Comparison of point defects in crystals that contain carbon by calculated distance to the site's neighbours and change in volume per atom

The distance to the site's neighbours and change in volume per atom of 18 point defects in crystals that contain carbon are listed in the table below. All values were calculated with r2SCAN in the unnamed plane-wave code.

| crystal | crystal structure | defect | mean distance to neighbours (Å) | change in volume (%) |
|---|---|---|---|---|
| Nb2AlC | P6_3/mmc | Sn-doped, cell of 32 atoms | 3.0147 | 0.999 |
| Zr5Si2C3 | R-3m | As-doped, cell of 30 atoms | 2.8306 | 0.134 |
| Sc2C | CdI2 type | 5.56% Ge | 2.5472 | 2.096 |
| ZrHfCO | R3m | F-doped, cell of 28 atoms | 2.4793 | 1.065 |
| Hf2Ta3NbC6 | Pm | F-doped, cell of 24 atoms | 2.4408 | 1.335 |
| Si3Ge2C | Cm | 25% As | 2.4015 | 0.429 |
| Hf4TiC5 | R-3m | 20% B | 2.3598 | 2.300 |
| Zr3CN2 | C2/m | B-doped, cell of 24 atoms | 2.3285 | 0.986 |
| Ti3Ta3Al2C4 | P-3m1 | Zr-doped, cell of 48 atoms | 2.2822 | 0.782 |
| Re2C | P6_3/mmc | S-doped, cell of 24 atoms | 2.2635 | 2.738 |
| TaMoC2 | P-6m2 | O-doped, cell of 48 atoms | 2.2579 | -0.160 |
| Ti7TaC4 | R3m | Zr-doped, cell of 48 atoms | 2.2462 | 0.903 |
| HfTi2CN2 | Imm2 | Nb-doped, cell of 30 atoms | 2.2205 | 0.766 |
| Ti3AlC | Pm-3m | Ta-doped, cell of 40 atoms | 2.1400 | 0.285 |
| MoSi7C8 | R3m | 3.57% Ga | 1.9986 | 0.522 |
| MgNi3C | Pm-3m | B-doped, cell of 35 atoms | 1.9373 | 0.546 |
| ThB2C | R-3m | O-doped, cell of 24 atoms | 1.4730 | 1.855 |
| Na2MgC2O6 | R-3 | N-doped, cell of 44 atoms | 1.3067 | 0.752 |

Values of the change in volume per atom range from -0.160 % for O-doped TaMoC2 to 2.738 % for S-doped Re2C. The change in volume per atom and the distance to the site's neighbours do not appear to be related in any systematic way here. Despite almost equal changes in volume per atom, 0.766 % for Nb-doped HfTi2CN2 and 0.752 % for N-doped Na2MgC2O6, the two differ markedly in distance to the site's neighbours: 2.2205 Å against 1.3067 Å.